Films with (110) faces that contain tellurium and their electron affinity, surface energy, mean nearest-neighbour distance and band gap

Here we collect 13 films with (110) faces that contain tellurium. For each one the table gives the electron affinity, surface energy, mean nearest-neighbour distance and band gap, calculated with PBEsol using VASP 6.6.1.

```
crystal,crystal structure,film,electron affinity (eV),surface energy (J/m²),mean nearest-neighbour distance (Å),band gap (eV)
TiRuTe(110),half-Heusler,10.7 Å,3.842,1.5,2.53,0.3
Na2Te(110),antifluorite,10.2 Å,2.579,0.3,3.07,2.1
AgInTe2(110),I-42d,4.5 Å,3.853,0.3,2.71,1.6
Pb3TeSe2(110),P2/m,3.8 Å,4.002,0.5,2.81,0.3
BeTe(110),zinc blende,11.9 Å,3.683,0.5,2.40,1.6
MgTe(110),rock salt,8.4 Å,3.961,0.5,2.79,0.9
PbTe(110),rock salt,13.7 Å,4.039,0.4,3.07,0.7
BaTe(110),rock salt,9.8 Å,2.586,0.5,3.36,1.5
ZnCdTe2(110),I-42d,8.9 Å,3.652,0.3,2.64,1.6
HgTe(110),zinc blende,13.8 Å,4.552,0.2,2.78,0.3
InTe(110),C2/m,12.4 Å,4.960,0.2,2.90,0.2
CdTe(110),zinc blende,11.4 Å,3.919,0.3,2.78,1.3
Sn4Pb2Te3Se3(110),P2/m,11.3 Å,4.341,0.4,2.87,0.2
```

The mean nearest-neighbour distance ranges from 2.40 Å for BeTe(110) up to 3.36 Å for BaTe(110). Knowing the mean nearest-neighbour distance of one of these crystals tells you little about its band gap. Pb3TeSe2(110) and CdTe(110) have nearly the same mean nearest-neighbour distance (2.81 Å and 2.78 Å), but their band gap differs clearly: 0.3 eV against 1.3 eV.